## Table of minimum direct gaps for crystals that contain oxygen

For 10 crystals that contain oxygen I calculated the minimum direct gaps with HSE06@PBE in GPAW 26.7.0. The results are in the table that follows. All structures used here had already been relaxed with r2SCAN+rVV10. Mean atomic mass is fixed by the formula, so it is not a result of these calculations.

```
crystal	minimum direct gap (eV)	mean atomic mass (u)
NbPb2BiO6 (Pmm2)	2.6	81
ZnPbO2 (P4mm)	2.0	76
TaSn2BiO6 (Pmm2)	2.7	72
CdSnO2 (Pmn2_1)	1.6	66
NbSn2BiO6 (R3)	3.4	64
ZnCdSn2O4 (P4mm)	1.7	60
MgSn5O6 (P4mm)	2.0	59
ZnGeSn2O4 (Pm)	2.6	55
MgZnSn2O4 (P4mm)	2.1	49
GeO (P4/nmm)	2.7	44
```

The minimum direct gap ranges from 1.6 eV for CdSnO2 to 3.4 eV for NbSn2BiO6. I see no clear relation between mean atomic mass and minimum direct gap in this table. Mean minimum direct gap: 2.9 eV for the 3 crystals that contain bismuth, 2.1 eV for the others.